## Tabulated maximum gap near the Fermi level, distance to the site's neighbours and change in volume per atom for point defects in crystals that contain silicon

For 12 point defects in crystals that contain silicon, the maximum gap near the Fermi level, distance to the site's neighbours and change in volume per atom were computed with GPAW using PBEsol. The values are collected in the table below.

\begin{tabular}{lrrrrr}
\hline
crystal & crystal structure & defect & max. gap near the Fermi level (eV) & mean distance to neighbours (Å) & change in volume (\%) \\
\hline
SiGe & Pmma & Sb-doped, cell of 32 atoms & 0.27 & 2.61 & 1.534 \\
SiPbS3 & R3c & 25\% Bi & 1.36 & 2.57 & 0.032 \\
Si2Ge & Cm & In-doped, cell of 36 atoms & 0.27 & 2.54 & 1.129 \\
SiGe2 & Imma & As-doped, cell of 30 atoms & 0.38 & 2.49 & 0.221 \\
Si3Ge7 & R3m & Ga-doped, cell of 30 atoms & 0.23 & 2.44 & 0.428 \\
Si3N4 & P31c & Ce-doped, cell of 28 atoms & 1.46 & 2.16 & 4.843 \\
SiC & P6\_3mc & In-doped, cell of 32 atoms & 1.59 & 2.12 & 2.951 \\
SiGe5C6 & P31m & 6.67\% Al & 0.30 & 2.01 & 0.137 \\
Si2PbC3 & P3m1 & 5.56\% B & 0.63 & 1.99 & 0.706 \\
SnSiO4 & Cmmm & Al-doped, +1\% biaxial strain in the (001) plane, cell of 24 atoms & 2.50 & 1.95 & -2.193 \\
TiSiO4 & F-43m & 25\% Ta & 4.05 & 1.85 & 2.635 \\
Si3GeO8 & C2 & Al-doped, cell of 24 atoms & 4.37 & 1.75 & 3.811 \\
\hline
\end{tabular}

At the upper end of the maximum gap near the Fermi level values stands Al-doped Si3GeO8 with 4.37 eV. The lower end is held by Ga-doped Si3Ge7, with 0.23 eV. Where the distance to the site's neighbours is larger, the maximum gap near the Fermi level is usually smaller.

Counter to this trend, the distance to the site's neighbours of SiPbS3 with 25% Bi (2.57 Å) is larger than that of Ga-doped Si3Ge7 (2.44 Å), and yet the maximum gap near the Fermi level of SiPbS3 with 25% Bi (1.36 eV) is larger than that of Ga-doped Si3Ge7 (0.23 eV). Another departure concerns Ce-doped Si3N4, whose distance to the site's neighbours of 2.16 Å is larger than the 2.01 Å of SiGe5C6 with 6.67% Al. Even so, the maximum gap near the Fermi level of Ce-doped Si3N4 (1.46 eV) is larger than that of SiGe5C6 with 6.67% Al (0.30 eV). Taken together, the 3 crystals that contain oxygen reach a mean maximum gap near the Fermi level of 3.64 eV. For the remaining crystals the mean is 0.72 eV.